**Crystals of space group Cm: formation energies**

The table lists the formation energies of 7 crystals of space group Cm, calculated with PET-OMAD-S in UPET 0.3.1. The mean atomic mass column reflects the formula of each crystal, not a computed value. Calculations of this kind do not show whether all of these crystals can be made, and some of them exist only on paper.

```
crystal       formation energy (eV/atom)  mean atomic mass (u)
In2PN                              0.033                    69
Ca2Si2As3Br3                      −0.702                    60
GaIn5N6                           −0.089                    61
W2MoSi4Ge2                        −0.348                    80
Zn3CdHgTe5                        −0.338                   115
SiGe4SnC6                          0.383                    42
GePb4C3                            0.791                   117
```

The formation energy ranges from −0.702 eV/atom for Ca2Si2As3Br3 up to 0.791 eV/atom for GePb4C3. In this set the mean atomic mass does not follow the formation energy in any clear way. Crystals that contain germanium, 3 in all, average 0.275 eV/atom in formation energy, against −0.274 eV/atom for the remainder.